Crystals that contain oxygen: calculated mean nearest-neighbour distance, formation energy and band gap

The following table gives the mean nearest-neighbour distance, formation energy and band gap of 12 crystals that contain oxygen, as calculated with r2SCAN in VASP.

```json
[
  {"crystal": "BaSrZr2O6", "structure": "P4/mmm", "mean nearest-neighbour distance (Å)": 2.25, "formation energy (eV/atom)": -3.62, "band gap (eV)": 3.787},
  {"crystal": "BaSbO3", "structure": "R-3", "mean nearest-neighbour distance (Å)": 2.20, "formation energy (eV/atom)": -2.27, "band gap (eV)": 0.931},
  {"crystal": "SrCaNb2O6", "structure": "P4/mmm", "mean nearest-neighbour distance (Å)": 2.17, "formation energy (eV/atom)": -3.08, "band gap (eV)": 0.000},
  {"crystal": "Sn2Sb2O7", "structure": "Fd-3m", "mean nearest-neighbour distance (Å)": 2.12, "formation energy (eV/atom)": -1.50, "band gap (eV)": 2.387},
  {"crystal": "CaIrO3", "structure": "Cmcm", "mean nearest-neighbour distance (Å)": 2.08, "formation energy (eV/atom)": -1.90, "band gap (eV)": 0.000},
  {"crystal": "KScTi2O6", "structure": "P4/mmm", "mean nearest-neighbour distance (Å)": 2.06, "formation energy (eV/atom)": -3.12, "band gap (eV)": 1.805},
  {"crystal": "Sc2TaN3O", "structure": "Immm", "mean nearest-neighbour distance (Å)": 1.95, "formation energy (eV/atom)": -1.74, "band gap (eV)": 0.427},
  {"crystal": "Li2TaNbO6", "structure": "Pmm2", "mean nearest-neighbour distance (Å)": 1.88, "formation energy (eV/atom)": -2.81, "band gap (eV)": 3.020},
  {"crystal": "Sc2GeSnO7", "structure": "Cm", "mean nearest-neighbour distance (Å)": 1.88, "formation energy (eV/atom)": -2.72, "band gap (eV)": 4.214},
  {"crystal": "TiGeO3", "structure": "Amm2", "mean nearest-neighbour distance (Å)": 1.85, "formation energy (eV/atom)": -2.37, "band gap (eV)": 2.174},
  {"crystal": "Si2GeO6", "structure": "C222", "mean nearest-neighbour distance (Å)": 1.62, "formation energy (eV/atom)": -2.60, "band gap (eV)": 5.358},
  {"crystal": "BaSnB2O6", "structure": "R-3", "mean nearest-neighbour distance (Å)": 1.58, "formation energy (eV/atom)": -2.63, "band gap (eV)": 4.530}
]
```

The formation energy was highest for Sn2Sb2O7, at -1.50 eV/atom, and lowest for BaSrZr2O6, at -3.62 eV/atom. Ordering the crystals by band gap did not bring their formation energy into any evident pattern.